Computed mean nearest-neighbour distance, effective hole mass and formation energy across crystals that contain magnesium

Calculated mean nearest-neighbour distance, effective hole mass and formation energy are given for 10 crystals that contain magnesium, using optB88-vdW as implemented in SIESTA.

```json
[
  {"crystal": "MgSiO3 (C2/c)", "mean nearest-neighbour distance (Å)": 1.7187, "hole mass (mₑ)": 3.284, "formation energy (eV/atom)": -3.094},
  {"crystal": "K2MgI4 (I4/mmm)", "mean nearest-neighbour distance (Å)": 3.0257, "hole mass (mₑ)": 1.171, "formation energy (eV/atom)": -1.813},
  {"crystal": "Mg7Se3S4 (R3m)", "mean nearest-neighbour distance (Å)": 2.5069, "hole mass (mₑ)": 0.795, "formation energy (eV/atom)": -1.562},
  {"crystal": "Mg4CdSe2S3 (R3m)", "mean nearest-neighbour distance (Å)": 2.5037, "hole mass (mₑ)": 0.627, "formation energy (eV/atom)": -1.427},
  {"crystal": "MgZn5O6 (R3)", "mean nearest-neighbour distance (Å)": 1.9928, "hole mass (mₑ)": 0.604, "formation energy (eV/atom)": -1.909},
  {"crystal": "MgZn2CdO4 (Pm)", "mean nearest-neighbour distance (Å)": 2.0055, "hole mass (mₑ)": 0.595, "formation energy (eV/atom)": -1.992},
  {"crystal": "La2MgP2Te (P-6m2)", "mean nearest-neighbour distance (Å)": 2.7257, "hole mass (mₑ)": 0.540, "formation energy (eV/atom)": -1.104},
  {"crystal": "Mg2Cd2TeS3 (P3m1)", "mean nearest-neighbour distance (Å)": 2.5591, "hole mass (mₑ)": 0.302, "formation energy (eV/atom)": -1.079},
  {"crystal": "MgHg3Ge2Se8 (C2)", "mean nearest-neighbour distance (Å)": 2.5263, "hole mass (mₑ)": 0.183, "formation energy (eV/atom)": -0.455},
  {"crystal": "Mg6SbAs3 (Cm)", "mean nearest-neighbour distance (Å)": 2.7081, "hole mass (mₑ)": 0.154, "formation energy (eV/atom)": -0.617}
]
```

The data show a tendency for effective hole mass to be smaller where formation energy is higher. Compared with MgZn2CdO4, Mg7Se3S4 has a higher formation energy (-1.562 eV/atom versus -1.992 eV/atom) and yet a larger effective hole mass (0.795 mₑ versus 0.595 mₑ).